## Formation energy and volume per atom of crystals that contain tellurium from calculation

For 9 crystals that contain tellurium, the formation energy and volume per atom were calculated with rev-vdW-DF2 using CP2K and are given below. Unlike the other columns, the mean atomic mass requires no calculation beyond the formula.

| crystal | mean atomic mass (u) | formation energy (eV/atom) | volume per atom (Å³) |
|---|---|---|---|
| Re4Te5S3 (P3m1) | 123 | 0.071 | 22.0 |
| Ge2BiSbTe5 (Cm) | 124 | -0.102 | 32.9 |
| NbBiTe4 (P2_1/m) | 135 | -0.199 | 31.4 |
| Sb2Te2Se (R-3m) | 116 | -0.208 | 31.9 |
| InAuTe2 (I-42d) | 142 | -0.222 | 34.5 |
| Cd4Hg2Te4SeS (C2) | 123 | -0.406 | 33.5 |
| In4TeSeS4 (P1) | 79 | -0.533 | 25.2 |
| TiSnTeSe3 (P2_1/m) | 89 | -0.605 | 26.4 |
| KCuTe (P6_3/mmc) | 77 | -0.615 | 28.9 |

In general, the formation energy is higher where the mean atomic mass is higher. InAuTe2 does not follow this tendency: its mean atomic mass is higher than that of Re4Te5S3 (142 u compared with 123 u), yet its formation energy is lower (-0.222 eV/atom compared with 0.071 eV/atom).